Below: formation energy and volume per atom for 8 crystals of space group Cm, as calculated with PBEsol in VASP 6.6.1. Mean atomic masses were taken from the formulas, not from the calculations. Some of these crystals exist only on paper. Calculations of this kind gave no indication whether all of them can be made.

| crystal | mean atomic mass (u) | formation energy (eV/atom) | volume per atom (Å³) |
|---|---|---|---|
| AlGa5As2P4 | 54 | −0.3918 | 21.0 |
| Al3Ga3SbAs3P2 | 58 | −0.3323 | 22.8 |
| ZrTaNb5N7 | 60 | −1.3156 | 10.7 |
| TiCu4GeSe6 | 71 | −0.3743 | 21.1 |
| Sr3Zr3Co2Ni2 | 77 | 0.1040 | 22.8 |
| AlIn2Sb2N | 86 | −0.0548 | 24.9 |
| HfNb3O8 | 49 | −2.8062 | 13.3 |
| Ta3NbV2AsP5 | 81 | −0.9059 | 15.0 |

The volume per atom was largest for AlIn2Sb2N (24.9 Å³) and smallest for ZrTaNb5N7 (10.7 Å³). Crystals with a larger volume per atom mostly had a higher formation energy as well. AlIn2Sb2N and Sr3Zr3Co2Ni2 were one exception. Although AlIn2Sb2N had the larger volume per atom (24.9 Å³, against 22.8 Å³ for Sr3Zr3Co2Ni2), its formation energy of −0.0548 eV/atom was lower than the 0.1040 eV/atom of Sr3Zr3Co2Ni2. For the 3 crystals that contain niobium, the mean volume per atom came to 13.0 Å³. For the remaining crystals it came to 22.5 Å³.